Formation energy and density in a set of crystals of space group P4/mmm

For 16 crystals of space group P4/mmm, the formation energy and density were obtained from MACE-MPA-0 calculations carried out with MACE, and the results are collected in the following table. Unlike the other columns, the mean atomic mass is determined by the formula alone and was not calculated.

| crystal | mean atomic mass (u) | formation energy (eV/atom) | density (g/cm³) |
|---|---|---|---|
| Cd7Sb | 113.58 | 0.0395 | 8.00 |
| ZrZn4Bi2P2 | 92.52 | -0.1024 | 6.59 |
| NbCu6Mo | 71.27 | 0.2356 | 8.90 |
| La2CdSnO6 | 60.49 | -2.2372 | 6.93 |
| Zr2SnPbO6 | 60.44 | -2.4766 | 6.79 |
| Ba2TiTaO6 | 59.95 | -3.1534 | 7.21 |
| LuTi2BiO6 | 57.57 | -2.6350 | 8.04 |
| SrZr2PbO6 | 57.33 | -2.9463 | 6.42 |
| Fe6NiCu | 57.16 | 0.0795 | 8.01 |
| Ce3SnO8 | 55.59 | -3.0735 | 7.07 |
| MnAlCo2 | 49.95 | -0.3442 | 7.09 |
| SrRuO3 | 47.34 | -1.8897 | 6.23 |
| NaLaTi2S6 | 45.00 | -1.3677 | 3.49 |
| CaGeSn2O6 | 44.61 | -1.6734 | 5.54 |
| Sr2TiRuO6 | 42.02 | -2.6021 | 5.61 |
| CaMgV2P4 | 36.27 | -0.3423 | 3.45 |

The density ranges from 3.45 g/cm³ for CaMgV2P4 to 8.90 g/cm³ for NbCu6Mo. A higher density is usually accompanied by a higher mean atomic mass in this table. An exception is Fe6NiCu compared with ZrZn4Bi2P2. Its density is higher: 8.01 g/cm³ versus 6.59 g/cm³. Its mean atomic mass is lower: 57.16 u versus 92.52 u. ZrZn4Bi2P2 has heavier atoms than Fe6NiCu yet is less dense. The larger volume per atom, 23.31 Å³ against 11.85 Å³, accounts for this. Cd7Sb and Fe6NiCu have nearly the same density, 8.00 g/cm³ and 8.01 g/cm³, yet their mean atomic masses differ clearly, at 113.58 u and 57.16 u.